**Table of mean nearest-neighbour distance, band gap and ionisation energy: films that contain rubidium**

For 12 films that contain rubidium, the table shows mean nearest-neighbour distance, band gap and ionisation energy. These are results of PBE calculations run in VASP.

```
crystal	crystal structure	film	mean nearest-neighbour distance (Å)	band gap (eV)	ionisation energy (eV)
Rb3Bi(0001)	P6_3/mmc	5.8 Å	3.872	0.15	2.2
RbCuTe(100)	P4/nmm	7.1 Å	2.874	0.89	3.0
CsRbSnBr6(110)	F-43m	11.8 Å	2.894	1.52	6.6
CsRbLu2Se4(010)	C2/m	8.4 Å	2.915	2.12	4.3
CsRbICl(11-20)	R3m	7.7 Å	3.422	3.32	5.0
Rb2KCl3(110)	–	8 Å, Rb at the surface	3.309	4.12	5.3
Cs2RbBr3(001)	–	10 Å, Cs at the surface	3.422	4.21	5.4
RbNaTiF6(110)	F-43m	12.0 Å	2.046	4.25	8.3
RbBr(001)	–	10 Å, Rb at the surface	3.421	4.26	5.8
RbLaCl4(11-20)	R-3m	5.1 Å	2.847	4.40	7.0
RbF(001)	rock salt	14.4 Å	2.840	4.86	5.7
RbAsF6(11-20)	R-3	7.8 Å	1.928	5.15	9.4
```

Broadly, as the ionisation energy rises here, the mean nearest-neighbour distance falls. Cs2RbBr3(001) goes against this. Its ionisation energy is higher than that of RbCuTe(100) (5.4 eV against 3.0 eV), yet its mean nearest-neighbour distance is larger (3.422 Å against 2.874 Å). CsRbSnBr6(110) and RbF(001) give one more counter-example. With the higher ionisation energy of the two, 6.6 eV against 5.7 eV, CsRbSnBr6(110) still has the larger mean nearest-neighbour distance: 2.894 Å against 2.840 Å. The mean nearest-neighbour distance ranges from 1.928 Å for RbAsF6(11-20) to 3.872 Å for Rb3Bi(0001).